### Results for point defects in crystals that contain titanium: distance to the site's neighbours and density of states near the Fermi level

For 9 point defects in crystals that contain titanium we calculated distance to the site's neighbours and density of states near the Fermi level with PBE, using VASP 6.6.1, and collected the results in the table.

```
crystal	crystal structure	defect	mean distance to neighbours (Å)	DOS within 0.4 eV of the Fermi level (states/eV per atom)
TiTaNb2C2	P3m1	25% W	2.14	0.523
Ti3WC4	R-3m	6.25% B	2.20	0.287
HfTi2N3	P-3m1	4.17% O	2.27	0.387
Hf2TiCN2	P3m1	8.33% Zr	2.30	0.290
ZrTiN2	P4/mmm	6.25% O	2.36	0.409
Ti2O	CdI2 type	25% W	2.37	0.591
Hf4Ti4Si5	Cmmm	Ga-doped, cell of 26 atoms	2.71	0.889
ZrTiSi4	F222	25% Hf	2.76	0.353
Ti6Al16Pt7	Fm-3m	Sn-doped, cell of 29 atoms	2.89	0.385
```

Sn-doped Ti6Al16Pt7 tops the table in distance to the site's neighbours with 2.89 Å, while TiTaNb2C2 with 25% W comes last with 2.14 Å. The distances to the site's neighbours do not follow the densities of states near the Fermi level in any recognisable pattern. For the 3 crystals that contain carbon, the mean distance to the site's neighbours is 2.21 Å. For all other crystals it is 2.56 Å. Compare HfTi2N3 with 4.17% O and Sn-doped Ti6Al16Pt7. Their densities of states near the Fermi level are nearly equal (0.387 states/eV per atom against 0.385 states/eV per atom), yet the distance to the site's neighbours of HfTi2N3 with 4.17% O is 2.27 Å and that of Sn-doped Ti6Al16Pt7 is 2.89 Å.